**Crystals that contain vanadium: densities of states near the Fermi level**

This table contains densities of states near the Fermi level of 12 crystals that contain vanadium. The values come from RPBE calculations run in Quantum ESPRESSO. Prior to these calculations, all structures had been relaxed with PBEsol. The mean atomic mass is not a calculated result. It follows from the chemical formula. Whether each of these crystals can actually be made is not established by calculations of this kind, and some are known only on paper.

```
crystal           mean atomic mass (u)  DOS within 0.2 eV of the Fermi level (states/eV per atom)
ZrVWC2 (R3m)                      70.0                                                      0.329
VN (NiAs type)                    32.5                                                      0.369
Ti2VW2N5 (I4mm)                   58.4                                                      0.480
Ti2VMo2N5 (I4mm)                  40.9                                                      0.492
Ti3V2CN4 (R3m)                    31.4                                                      0.493
Hf2Ti2VN5 (I4mm)                  57.4                                                      0.494
Ti2Ta2VN5 (I4mm)                  57.9                                                      0.497
Ti2Nb2VN5 (I4mm)                  40.3                                                      0.516
TaVCN (P-6m2)                     64.5                                                      0.525
TaVCO (P-6m2)                     65.0                                                      0.659
NaVS2 (R-3m)                      34.5                                                      1.042
NaVSe2 (R-3m)                     58.0                                                      1.084
```

No clear relation between density of states near the Fermi level and mean atomic mass is seen in this table. With almost equal density of states near the Fermi level values, 0.492 states/eV per atom for Ti2VMo2N5 and 0.494 states/eV per atom for Hf2Ti2VN5, the two differ clearly in mean atomic mass: 40.9 u against 57.4 u. The highest density of states near the Fermi level in the table belongs to NaVSe2 (1.084 states/eV per atom), the lowest to ZrVWC2 (0.329 states/eV per atom). Mean density of states near the Fermi level: 0.483 states/eV per atom for the 8 crystals that contain nitrogen, 0.779 states/eV per atom for the remaining ones.